Crystals that contain oxygen: static permittivity, volume per atom, band gap and refractive index

This table covers 9 crystals that contain oxygen. For each, it gives the static permittivity, volume per atom, band gap and refractive index, calculated with PBEsol in VASP 6.6.1. Whether every crystal here can be made is not settled by these calculations. Some are hypothetical.

| crystal | structure | static relative permittivity | volume per atom (Å³) | band gap (eV) | long-wavelength refractive index |
|---|---|---|---|---|---|
| CsAgO | I4/mmm | 8 | 26.289 | 1.4 | 2.0 |
| AcBrO | P4/nmm | 13 | 22.489 | 3.9 | 2.1 |
| Ba2SrO3 | Cmcm | 21 | 18.783 | 2.6 | 2.1 |
| LaCd2SbO6 | R-3 | 22 | 14.041 | 1.9 | 2.2 |
| YAl2InO6 | P-3m1 | 12 | 11.299 | 2.6 | 2.0 |
| Mg3ZnSi4O12 | C2 | 7 | 10.940 | 4.1 | 1.7 |
| ZrHf2TiO8 | I-4 | 42 | 10.743 | 3.4 | 2.4 |
| Al2Cu3RhO6 | C2/m | 10 | 10.397 | 1.6 | 2.7 |
| ZnCdC2O6 | R-3 | 10 | 10.360 | 3.2 | 1.9 |

Here, knowing the volume per atom says little about the band gap. Al2Cu3RhO6 and ZnCdC2O6 have nearly the same volume per atom, 10.397 Å³ and 10.360 Å³. Their band gaps differ clearly: 1.6 eV and 3.2 eV. CsAgO has the largest volume per atom, 26.289 Å³. ZnCdC2O6 has the smallest volume per atom, 10.360 Å³.